For this part of the report we calculated the minimum direct gap and effective electron mass of 11 crystals of space group R-3 that contain oxygen using mBJ in VASP 6.6.1, and the results are collected in the table. Before these calculations, the crystal structures had been relaxed with r2SCAN. The mean atomic mass in the table is not a calculated result, since it follows directly from the formula.

| crystal | minimum direct gap (eV) | mean atomic mass (u) | electron mass (mₑ) |
|---|---|---|---|
| La2TiPbO6 | 2.757 | 63 | 1.340 |
| KAlC2O6 | 7.342 | 19 | 1.596 |
| LiAlC2O6 | 7.546 | 15 | 1.443 |
| CaZnC2O6 | 7.075 | 23 | 1.579 |
| RbAlC2O6 | 7.190 | 23 | 1.701 |
| Mg6TeSO12 | 5.021 | 25 | 0.651 |
| ZrTeH2O6 | 4.419 | 32 | 1.039 |
| La2TiSnO6 | 1.516 | 54 | 1.322 |
| TiTeH2O6 | 3.496 | 27 | 1.262 |
| SiSn3O8 | 2.750 | 43 | 0.254 |
| CaHgC2O6 | 4.754 | 36 | 1.099 |

Looking at the minimum direct gap, the two ends are LiAlC2O6 (7.546 eV) and La2TiSnO6 (1.516 eV). In general, the minimum direct gap goes down as the mean atomic mass goes up, although not in every case. One case that goes against this is CaHgC2O6 compared with TiTeH2O6. With a mean atomic mass of 36 u against 27 u, CaHgC2O6 has the higher mean atomic mass, but its minimum direct gap of 4.754 eV is larger than the 3.496 eV of TiTeH2O6. We split the table into the 5 crystals that contain carbon and the others. The mean minimum direct gap is 6.781 eV for the first group and 3.326 eV for the second.